# Density, lattice parameter c and band gap of crystals of space group Cmc2_1 that contain arsenic

The table below lists the density, lattice parameter c and band gap of 14 crystals of space group Cmc2_1 that contain arsenic, calculated with r2SCAN in VASP. The mean atomic mass is not a calculated result. It follows directly from the chemical formula.

```
crystal   density (g/cm³)   c (Å)  mean atomic mass (u)  band gap (eV)
MoAsP                 7.1  5.1553                  67.3          0.000
WAs2                 10.8  5.3068                 111.2          0.000
B3AsP2                3.8  5.3856                  28.2          1.254
Ga3AsN2               6.0  5.6096                  52.0          1.733
CuPtAsS2              7.5  5.8694                  79.5          0.000
Al3As2N               3.9  5.9531                  40.8          1.978
Ga3As2N               5.7  6.0748                  62.2          1.120
TaMo3As4              9.5  6.0871                  96.1          0.000
Ga3As2P               4.9  6.4995                  65.0          1.286
Al3As2P               3.3  6.5038                  43.6          2.171
Pd2As                10.1  6.5664                  95.9          0.000
Ga4SbAs3              5.4  6.7150                  78.2          0.484
Ga2InAs3              5.4  6.7403                  79.8          0.628
In3As2P               5.3  7.0001                  87.5          0.452
```

In this set, a higher mean atomic mass generally comes with a smaller band gap, although the relation is not strict. The rule does not hold for every pair. Although Ga2InAs3 has the higher mean atomic mass (79.8 u, compared with 67.3 u for MoAsP), its band gap of 0.628 eV is larger than the 0.000 eV of MoAsP. The same kind of exception appears for Ga3AsN2 and B3AsP2. With 52.0 u, Ga3AsN2 has a higher mean atomic mass than B3AsP2, which has 28.2 u. Even so, the band gap of Ga3AsN2 (1.733 eV) is larger than that of B3AsP2 (1.254 eV). Replacing one element by the member below it in the same group lowers the band gap at every step: Al3As2P 2.171 eV, Ga3As2P 1.286 eV, In3As2P 0.452 eV. For the other crystals the mean band gap is 0.570 eV, whereas the 3 crystals that contain nitrogen average 1.610 eV.